Calculations with HISS+SOC in the unnamed code were carried out for 7 crystals that contain oxygen, and the resulting minimum optical phonon frequency, minimum direct gap and maximum zone-centre phonon frequency without LO shift are tabulated below.

| crystal | structure | min. optical phonon at Γ (cm⁻¹) | minimum direct gap (eV) | max. phonon at Γ, no LO shift (cm⁻¹) |
|---|---|---|---|---|
| MgBi2O6 | C2/m | −143.45 | 2.7 | 748.7 |
| BaW2O6 | C2/m | 85.24 | 3.1 | 813.6 |
| SrW2O6 | C2/m | 114.33 | 3.1 | 822.3 |
| WO3 | ReO3 type | −294.53 | 3.2 | 601.0 |
| MgSb2O6 | C2/m | −72.50 | 4.6 | 860.5 |
| Ca2ZnWO6 | I4/m | −139.68 | 5.5 | 913.7 |
| MgP2O6 | C2/m | −306.23 | 8.8 | 1337.8 |

At one end of the range lies MgP2O6, whose minimum direct gap of 8.8 eV is the largest in the table. At the other end lies MgBi2O6, with 2.7 eV. If the crystals are compared pairwise, the one with the higher maximum zone-centre phonon frequency without LO shift mostly also has the larger minimum direct gap. An exception to this is found in BaW2O6 and WO3. The maximum zone-centre phonon frequency without LO shift of BaW2O6 is higher (813.6 cm⁻¹ against 601.0 cm⁻¹), yet its minimum direct gap is smaller, at 3.1 eV compared with 3.2 eV.

Imaginary phonon frequencies are listed in the table as negative numbers. Where one appears, the structure cannot be regarded as stable in the form considered.